I calculated the density and volume per atom of 13 crystals that contain rhenium with PBE in VASP. The results are in the table. The mean atomic mass in the table is not a calculated result. It follows from the formula.

\begin{tabular}{lrrrr}
\hline
crystal & structure & mean atomic mass (u) & density (g/cm³) & volume per atom (Å³) \\
\hline
Re3Te & Cu3Au type & 172 & 17.39 & 16.38 \\
Re3I & Cu3Au type & 171 & 16.92 & 16.82 \\
BeRe2 & rutile & 127 & 15.83 & 13.34 \\
ZnRe & CsCl type & 126 & 14.81 & 14.10 \\
ReBi3 & Cu3Au type & 203 & 13.08 & 25.81 \\
GaReSi & P4/nmm & 95 & 11.26 & 13.96 \\
BaRe & R-3m & 162 & 11.18 & 24.03 \\
IrReS4 & F-43m & 84 & 9.51 & 14.74 \\
Au2ReO4 & F-43m & 92 & 9.05 & 16.88 \\
Nb3ReTe & P4mm & 119 & 9.05 & 21.74 \\
Mg3Re2 & Pm-3m & 89 & 6.53 & 22.65 \\
Ba2ReTe4 & P6/mmm & 139 & 6.17 & 37.36 \\
Cs3Re & Cu3Au type & 146 & 5.57 & 43.57 \\
\hline
\end{tabular}

The density ranges from 5.57 g/cm³ for Cs3Re to 17.39 g/cm³ for Re3Te. There is a tendency for the density to be lower in crystals whose volume per atom is larger.

Compare Re3I with GaReSi: volume per atom 16.82 Å³ against 13.96 Å³, density 16.92 g/cm³ against 11.26 g/cm³. The volume per atom of Re3I is larger, and still its density is higher. The larger volume per atom of Re3I is outweighed by the mass of its atoms: on average 171 u, against 95 u for GaReSi. Because density is mean atomic mass divided by volume per atom, Re3I ends up the denser crystal. Re3I and Au2ReO4 show that a similar volume per atom need not mean a similar density: 16.82 Å³ and 16.88 Å³, but 16.92 g/cm³ and 9.05 g/cm³.